**Calculated values of densities of states near the Fermi level for crystals that contain aluminium**

The table lists the densities of states near the Fermi level of 17 crystals that contain aluminium, calculated with PBE in VASP 6.6.1. The crystal structures had been relaxed with PBEsol before these calculations. The mean atomic mass follows from the formula alone and does not depend on the calculations.

| crystal | DOS within 0.2 eV of the Fermi level (states/eV per atom) | mean atomic mass (u) |
|---|---|---|
| NbCr2AlSe6 (R3) | 0.297 | 70 |
| Al4Pt (I4/m) | 0.378 | 61 |
| YAl2 (cubic Laves) | 0.590 | 48 |
| AlFeO3 (R32) | 0.566 | 26 |
| AlB3Sb2N2 (P3m1) | 0.149 | 41 |
| Ce2AlRuO6 (P4/mmm) | 1.275 | 50 |
| YAlSi (Cmcm) | 0.280 | 48 |
| Zr5Al2C3 (R-3m) | 0.304 | 55 |
| TiCr3Al2C2 (P3m1) | 0.598 | 35 |
| Zr6Al2CO (C2/m) | 0.631 | 63 |
| NbCrAlC (P6_3mc) | 0.540 | 46 |
| VMnAlB2 (Amm2) | 0.600 | 31 |
| AlGa2C2 (I4/mmm) | 0.338 | 38 |
| AlBPN (Cm) | 0.129 | 21 |
| LaAl3Au (I4mm) | 0.258 | 83 |
| TiTaAl4 (Amm2) | 0.416 | 56 |
| Al7Ga (Cmmm) | 0.416 | 32 |

The density of states near the Fermi level spans from 0.129 states/eV per atom for AlBPN to 1.275 states/eV per atom for Ce2AlRuO6. No systematic trend connects the density of states near the Fermi level with the mean atomic mass in the table. For the 3 crystals that contain oxygen, the mean density of states near the Fermi level is 0.824 states/eV per atom. The remaining crystals average 0.378 states/eV per atom.